## Results for titanium-doped crystals: change in volume per atom and distance to the site's neighbours

Calculations with MACE-MPA-0 in MACE 0.3.16 gave the change in volume per atom and distance to the site's neighbours of the 19 titanium-doped crystals shown below.

| crystal | crystal structure | defect | change in volume (%) | mean distance to neighbours (Å) |
|---|---|---|---|---|
| Hf5N5O2 | C2/m | Ti-doped, cell of 36 atoms | -1.019 | 2.12 |
| Nb3Ru | P4/mmm | Ti-doped, cell of 32 atoms | -0.378 | 2.79 |
| MgO | rock salt | Ti-doped, cell of 54 atoms | 0.618 | 2.18 |
| NbFeSb | half-Heusler | Ti-doped, cell of 24 atoms | -0.027 | 2.57 |
| InSb | zinc blende | Ti-doped, cell of 32 atoms | -0.629 | 2.73 |
| HfO2 | P4_2/nmc | Ti-doped, +0.5% biaxial strain in the (001) plane, cell of 24 atoms | -1.569 | 1.90 |
| Pd | fcc | Ti-doped, cell of 27 atoms | -0.504 | 2.76 |
| TaVC2 | R-3m | Ti-doped, cell of 28 atoms | -0.880 | 2.18 |
| Bi2SeO2 | I4/mmm | Ti-doped, cell of 25 atoms | -2.666 | 1.96 |
| SiN2 | Pa-3 | Ti-doped, cell of 48 atoms | 1.378 | 2.02 |
| NbP | I4_1md | Ti-doped, cell of 36 atoms | -0.141 | 2.50 |
| ZrHfN2 | P4/mmm | Ti-doped, cell of 32 atoms | -1.242 | 2.21 |
| ZnS | P6_3mc | Ti-doped, cell of 48 atoms | -0.066 | 2.35 |
| TaSi4C5 | P3m1 | Ti-doped, cell of 40 atoms | -0.498 | 2.06 |
| Sc2S3 | Fddd | Ti-doped, cell of 40 atoms | -1.382 | 2.49 |
| PbTe | rock salt | Ti-doped, cell of 32 atoms | -1.664 | 2.99 |
| Hf2SN2 | P-3m1 | Ti-doped, cell of 30 atoms | -0.930 | 2.00 |
| TaC | WC type | Ti-doped, cell of 36 atoms | -0.325 | 2.27 |
| KNbO3 | R3m | Ti-doped, cell of 35 atoms | -0.790 | 1.86 |

The largest distance to the site's neighbours in the table belongs to Ti-doped PbTe (2.99 Å), the smallest to Ti-doped KNbO3 (1.86 Å). The change in volume per atom and the distance to the site's neighbours show no evident connection here. Dividing the table by whether the crystals contain oxygen gives 5 crystals with a mean distance to the site's neighbours of 2.00 Å and a remainder with a mean of 2.42 Å. The change in volume per atom hardly separates Ti-doped Pd (-0.504 %) from Ti-doped TaSi4C5 (-0.498 %). Their distances to the site's neighbours, 2.76 Å and 2.06 Å, differ distinctly.